Using PBE in SIESTA, we calculated the Poisson's ratio, transverse speed of sound and volume per atom of 6 crystals with the fcc structure, and the results are collected in the table below.

| crystal | Poisson's ratio | transverse speed of sound (km/s) | volume per atom (Å³) |
|---|---|---|---|
| Be | 0.1457 | 8.0 | 7.79 |
| Ir | 0.2511 | 3.1 | 14.54 |
| Re | 0.2913 | 3.0 | 15.05 |
| Ti | 0.3677 | 2.6 | 17.47 |
| Zr | 0.3513 | 2.2 | 23.35 |
| Cd | 0.4406 | 0.9 | 22.55 |

A higher transverse speed of sound tends to go with a lower Poisson's ratio in this table. The comparison of Ti with Zr goes against the trend. With 2.6 km/s to 2.2 km/s, Ti has the higher transverse speed of sound, but with 0.3677 to 0.3513, its Poisson's ratio is the higher of the two. For transverse speed of sound, Be sits at the upper end of the table with 8.0 km/s and Cd at the lower end with 0.9 km/s.